For 7 crystals that contain indium we calculated the band gaps with r2SCAN+D4 in the unnamed plane-wave code, and the results are gathered in the table below. Note on the columns: the mean atomic mass follows from the formula alone and does not depend on the calculations.

\begin{tabular}{lrr}
\hline
crystal & mean atomic mass (u) & band gap (eV) \\
\hline
InP (zinc blende) & 72.9 & 1.1 \\
CuInS2 (chalcopyrite) & 60.6 & 0.4 \\
InSe (P6\_3/mmc) & 96.9 & 0.9 \\
InF3 (R-3c) & 43.0 & 5.2 \\
InAs (Fm-3m) & 94.9 & 0.0 \\
InN (wurtzite) & 64.4 & 0.1 \\
InSe (P-6m2) & 96.9 & 0.8 \\
\hline
\end{tabular}

Looking at the band gap, the values span from 0.0 eV for InAs to 5.2 eV for InF3. In this table the mean atomic mass and the band gap show no clear relation to each other.